Calculated ionisation energy and band gap for films that contain tellurium

Each row is one of 9 films that contain tellurium, with its calculated ionisation energy and band gap. The method was r2SCAN, and the program was VASP.

| crystal | crystal structure | film | ionisation energy (eV) | band gap (eV) |
|---|---|---|---|---|
| MgTe(11-20) | wurtzite | 9.2 Å | 6.2 | 3.35 |
| ZnCd2TeSe2(11-20) | P3m1 | 4.4 Å | 5.9 | 2.39 |
| Zn5TeSeS3(010) | Imm2 | 3.9 Å | 5.3 | 2.27 |
| ZnBeHgTe3(010) | Cm | 4.3 Å | 5.6 | 2.15 |
| Cs2TeI6(111) | Fm-3m | 6.7 Å | 6.0 | 1.96 |
| ZnHg4Te5(11-20) | R3m | 6.8 Å | 5.2 | 1.15 |
| MgPb2Te2Se(110) | I4mm | 9.4 Å | 4.7 | 1.09 |
| PbTe(010) | NiAs type | 15.5 Å | 4.9 | 0.71 |
| RhAsTe(001) | P2_13 | 15.4 Å | 5.0 | 0.22 |

- The band gap ranges from 0.22 eV for RhAsTe(001) to 3.35 eV for MgTe(11-20).
- Crystals with a larger band gap tend to have a higher ionisation energy.
- Compare Zn5TeSeS3(010) with Cs2TeI6(111). The band gap is 2.27 eV for Zn5TeSeS3(010) and 1.96 eV for Cs2TeI6(111). The ionisation energy is 5.3 eV and 6.0 eV. So Zn5TeSeS3(010) has the larger band gap and yet the lower ionisation energy.